For 14 crystals that contain tungsten I computed the effective hole mass and formation energy with PBE+D3(BJ) in GPAW, and the results are collected in the table below. The mean atomic mass given in the table is derived from the formula alone. Calculations like these do not tell us whether all of these crystals can actually be made, and some of them exist only on paper.

| crystal | structure | mean atomic mass (u) | hole mass (mₑ) | formation energy (eV/atom) |
|---|---|---|---|---|
| WSe2 | P6_3/mmc | 113.93 | 0.82 | -0.5622 |
| WMoSe4 | P-3m1 | 99.28 | 0.94 | -0.6229 |
| W2Se3S | Cm | 106.11 | 0.78 | -0.6601 |
| WMoSe3S | Pmn2_1 | 91.46 | 0.83 | -0.7036 |
| W3TeS5 | Cm | 93.27 | 0.77 | -0.8034 |
| W4Se3S5 | Pm | 94.38 | 0.72 | -0.8107 |
| W3Se2S4 | Cm | 93.08 | 0.68 | -0.8273 |
| WMo2Se2S4 | Cm | 73.55 | 0.74 | -0.8840 |
| W3SeS5 | Cm | 87.87 | 0.66 | -0.8957 |
| W4SeS7 | Cm | 86.56 | 0.66 | -0.9126 |
| W2MoSeS5 | Cm | 78.10 | 0.68 | -0.9213 |
| WMoS4 | P-6m2 | 68.01 | 0.67 | -0.9917 |
| WMo3S8 | Cm | 60.68 | 0.67 | -1.0064 |
| WMo3O8 | P-6m2 | 49.97 | 0.56 | -1.8871 |

- Looking at the effective hole mass, the extremes are WMoSe4 at 0.94 mₑ and WMo3O8 at 0.56 mₑ.
- As a rough rule in this table, the formation energy is higher for crystals whose effective hole mass is larger, although not every pair follows it.
- This does not hold for W2MoSeS5 and W3SeS5: the effective hole mass of W2MoSeS5 is larger (0.68 mₑ compared with 0.66 mₑ), but its formation energy is lower, -0.9213 eV/atom against -0.8957 eV/atom.
- Averaged over the 10 entries that contain selenium, the effective hole mass is 0.75 mₑ, while the remaining crystals average 0.67 mₑ.